The mean nearest-neighbour distance and density of selected crystals that contain molybdenum, as calculated

What follows is a table of mean nearest-neighbour distance and density for 12 crystals that contain molybdenum, computed with CP2K at the optB88-vdW level. No calculation is needed for the mean atomic mass, which is obtained from the composition given by the formula.

```
crystal    structure  mean nearest-neighbour distance (Å)  mean atomic mass (u)  density (g/cm³)
W3Mo            Ama2                                2.610                 161.9           16.446
NbWMo6          Pmmm                                2.753                 106.6           10.909
MoTeSe          P3m1                                2.644                 100.8            6.995
TiMoSe4        P-3m1                                2.576                  76.6            5.728
HfMoS4            Cm                                2.471                  67.1            5.598
MoN          WC type                                2.197                  55.0            8.844
ZrMoS4            Cm                                2.475                  52.6            4.335
WMoO6           Amm2                                1.811                  47.0            6.114
TiMoS4            Cm                                2.426                  45.3            4.030
WMo2TeO12         Cm                                1.827                  43.5            4.995
MoO3            Pnma                                1.776                  36.0            4.667
MoO3            Ama2                                1.761                  36.0            3.888
```

The mean nearest-neighbour distance ranges from 1.761 Å for MoO3 (Ama2) up to 2.753 Å for NbWMo6. Looking at the mean nearest-neighbour distance and the mean atomic mass side by side, the two tend to increase together: a larger mean nearest-neighbour distance mostly comes with a higher mean atomic mass. An example that runs the other way is NbWMo6, whose mean nearest-neighbour distance of 2.753 Å is larger than the 2.610 Å of W3Mo, while its mean atomic mass, 106.6 u, is lower than the 161.9 u found for W3Mo. The mean nearest-neighbour distance follows no single direction through the series TiMoS4 2.426 Å, ZrMoS4 2.475 Å, HfMoS4 2.471 Å, in which only one element changes, going down its group. With mean nearest-neighbour distances of 2.610 Å and 2.644 Å, W3Mo and MoTeSe are almost alike in this respect, yet their mean atomic masses differ clearly, at 161.9 u and 100.8 u.